# Calculated values: minimum direct gaps of crystals of space group C2/m

Calculations with r2SCAN+D3(BJ), performed in GPAW, provide the minimum direct gaps of the 6 crystals of space group C2/m shown below. The mean atomic mass is not a calculated result but follows directly from the chemical formula.

<table>
<tr><th>crystal</th><th>mean atomic mass (u)</th><th>minimum direct gap (eV)</th></tr>
<tr><td>Zr3HfS8</td><td>59</td><td>1.3</td></tr>
<tr><td>ZrHf2Se2S4</td><td>82</td><td>1.2</td></tr>
<tr><td>Cd3Bi2S2Cl8</td><td>74</td><td>3.1</td></tr>
<tr><td>ZrSeS</td><td>67</td><td>1.0</td></tr>
<tr><td>CaMg2Cl6</td><td>33</td><td>5.7</td></tr>
<tr><td>Bi2Sb2Te5Se</td><td>138</td><td>0.3</td></tr>
</table>

Of the crystals listed, CaMg2Cl6 has the largest minimum direct gap, at 5.7 eV, and Bi2Sb2Te5Se has the smallest, at 0.3 eV. As a rule, though with some exceptions, the minimum direct gap is smaller for crystals whose mean atomic mass is higher. Compared with ZrSeS, ZrHf2Se2S4 has a higher mean atomic mass (82 u versus 67 u) but a larger minimum direct gap (1.2 eV versus 1.0 eV), contrary to the general pattern. For the 3 crystals that contain selenium, the mean minimum direct gap comes to 0.8 eV, whereas the other crystals average 3.4 eV.